# Data set of crystals that contain potassium: electronic permittivity and band gap

The table below gives electronic permittivity and band gap for 6 crystals that contain potassium, calculated with r2SCAN using the unnamed code. The atomic positions and cell shapes were taken from a prior relaxation with PBE. Unlike the other columns, the mean atomic mass does not come from the calculations but from the formula of each crystal.

| crystal | structure | electronic relative permittivity | band gap (eV) | mean atomic mass (u) |
|---|---|---|---|---|
| Cs3KPt2C4 | P3m1 | 6.161 | 1.323 | 88 |
| K4ZnP2 | R-3m | 4.262 | 1.274 | 41 |
| KGaF4 | I-4m2 | 1.887 | 6.024 | 31 |
| KInF4 | I-4m2 | 2.029 | 4.719 | 38 |
| KScF4 | I-4m2 | 1.982 | 6.768 | 27 |
| KAlF4 | I-4m2 | 1.770 | 7.240 | 24 |

The electronic permittivity ranges from 1.770 for KAlF4 to 6.161 for Cs3KPt2C4. As a rule, the electronic permittivity is higher where the mean atomic mass is higher. This is a tendency, not a strict law.

KGaF4 and KScF4 are an example where the tendency fails: the mean atomic mass of KGaF4 is higher (31 u against 27 u), and still its electronic permittivity, 1.887, is lower than the 1.982 found for KScF4. Moving one element down a group of the periodic table while keeping the rest fixed gives KAlF4 1.770, KGaF4 1.887, KInF4 2.029. The electronic permittivity grows at every step.